### Maximum gap near the Fermi level and change in volume per atom of iridium-doped crystals

Below, 8 iridium-doped crystals are listed together with their maximum gap near the Fermi level and change in volume per atom. All values were obtained from calculations with PBEsol in the unnamed plane-wave code.

```
crystal     crystal structure                      defect  max. gap near the Fermi level (eV)  change in volume (%)
SiO2                   rutile  Ir-doped, cell of 48 atoms                               3.260                  2.32
PbTiO3                   P4mm  Ir-doped, cell of 40 atoms                               1.401                  1.15
Zr3Ni3Sb4               I-43d  Ir-doped, cell of 40 atoms                               0.387                  1.14
NbCu3S4                 P-43m  Ir-doped, cell of 32 atoms                               0.453                  0.35
SrTiO3       cubic perovskite  Ir-doped, cell of 40 atoms                               0.945                  0.22
Zr2InPd2Sb              I-42d  Ir-doped, cell of 24 atoms                               0.540                  0.17
GaCuSe2                 I-42d  Ir-doped, cell of 32 atoms                               0.229                 −0.41
In2S3                    R-3c  Ir-doped, cell of 30 atoms                               0.294                 −2.53
```

A general tendency is observed for the change in volume per atom and the maximum gap near the Fermi level to rise together. An exception is formed by Ir-doped Zr3Ni3Sb4 and Ir-doped SrTiO3: Ir-doped Zr3Ni3Sb4 has the larger change in volume per atom (1.14 % against 0.22 %), yet its maximum gap near the Fermi level is smaller (0.387 eV against 0.945 eV). Crystals that contain oxygen, 3 in number, average 1.23 % in change in volume per atom, while the remaining crystals average −0.26 %.